## Substitution energy, change in volume per atom and density of states near the Fermi level computed for point defects in crystals that contain tellurium

For 10 point defects in crystals that contain tellurium, the substitution energy, change in volume per atom and density of states near the Fermi level were calculated with r2SCAN in VASP and collected in the table below.

| crystal | crystal structure | defect | substitution energy (eV) | change in volume (%) | DOS within 0.4 eV of the Fermi level (states/eV per atom) |
|---|---|---|---|---|---|
| Cd3TeSe2 | P-3m1 | Br-doped, cell of 24 atoms | −1.5 | −0.41 | 0.10 |
| In2PTe | R-3m | Cl-doped, cell of 28 atoms | −1.1 | 2.43 | 0.26 |
| GeSb2Te4 | R-3m | In-doped, cell of 28 atoms | −1.0 | 0.98 | 0.43 |
| TlCu2Te2 | I4/mmm | Mn-doped, cell of 25 atoms | −0.8 | 1.67 | 0.36 |
| PdTe2 | CdI2 type | Br-doped, cell of 27 atoms | −0.1 | 0.60 | 0.45 |
| GaInTe2 | R-3m | Sn-doped, cell of 28 atoms | 0.1 | 2.00 | 0.41 |
| PtBiTe | P2_13 | Cl-doped, cell of 24 atoms | 0.2 | −0.13 | 0.40 |
| InTe | rock salt | Sn-doped, cell of 32 atoms | 0.4 | 0.45 | 0.43 |
| PdTe | NiAs type | Ag-doped, cell of 32 atoms | 0.7 | 1.01 | 0.50 |
| PdTeSe | P3m1 | C-doped, cell of 27 atoms | 4.6 | −1.34 | 0.43 |

The crystals with the higher substitution energy generally also had the higher density of states near the Fermi level. Not every crystal followed this tendency. Cl-doped PtBiTe, with a substitution energy of 0.2 eV, had a higher substitution energy than In-doped GeSb2Te4 (−1.0 eV), yet its density of states near the Fermi level of 0.40 states/eV per atom was lower than the 0.43 states/eV per atom of In-doped GeSb2Te4. Taken separately, the 3 crystals that contain palladium averaged 1.7 eV in substitution energy, while the others averaged −0.5 eV. The highest substitution energy was calculated for C-doped PdTeSe, at 4.6 eV, and the lowest substitution energy for Br-doped Cd3TeSe2, at −1.5 eV. Only neutral defects were considered, and the energies assumed exchange of atoms with the pure elements.